For this report I calculated the ionisation energy and electron affinity of 11 films that contain oxygen with PBE, using CP2K 2026.2, and the results are collected in the table. All structures were taken from an earlier relaxation with PBEsol.

\begin{tabular}{lrrrr}
\hline
crystal & crystal structure & film & ionisation energy (eV) & electron affinity (eV) \\
\hline
GaPO4(100) & I-4 & 9.9 Å & 8.479 & 5.192 \\
SiGeO4(001) & P-42\_1m & 5.6 Å & 8.019 & 5.155 \\
HfSnO4(010) & P2\_1/c & 7.2 Å & 7.702 & 5.336 \\
MgSiO3(100) & Pnma & 9.9 Å & 6.442 & 2.945 \\
GaAgO2(11-20) & P3m1 & 4.7 Å & 6.135 & 4.987 \\
La2MgTiO6(11-20) & R-3 & 8.4 Å & 5.904 & 2.758 \\
MgO(10-10) & wurtzite & 5.7 Å & 5.369 & 2.565 \\
Mg5ZnO6(100) & C2/m & 6.3 Å & 5.228 & 2.086 \\
Zn2SiO4(010) & Pbam & 4.7 Å & 5.202 & 3.435 \\
RbAuO2(100) & Cmcm & 7.1 Å & 3.652 & 2.866 \\
SrCaO2(11-20) & P-6m2 & 3.4 Å & 1.720 & 0.867 \\
\hline
\end{tabular}

The electron affinity ranges from 0.867 eV for SrCaO2(11-20) to 5.336 eV for HfSnO4(010). Crystals with a larger electron affinity mostly have a higher ionisation energy as well, though this is a tendency and not a strict rule.

An example that breaks the pattern is Zn2SiO4(010) compared with La2MgTiO6(11-20). Its electron affinity (3.435 eV) is larger than that of La2MgTiO6(11-20) (2.758 eV), and still its ionisation energy (5.202 eV) is lower than the 5.904 eV of La2MgTiO6(11-20). Likewise, RbAuO2(100) has a larger electron affinity than MgO(10-10) (2.866 eV and 2.565 eV), while the ionisation energy I calculated for RbAuO2(100), 3.652 eV, is lower than the 5.369 eV I got for MgO(10-10).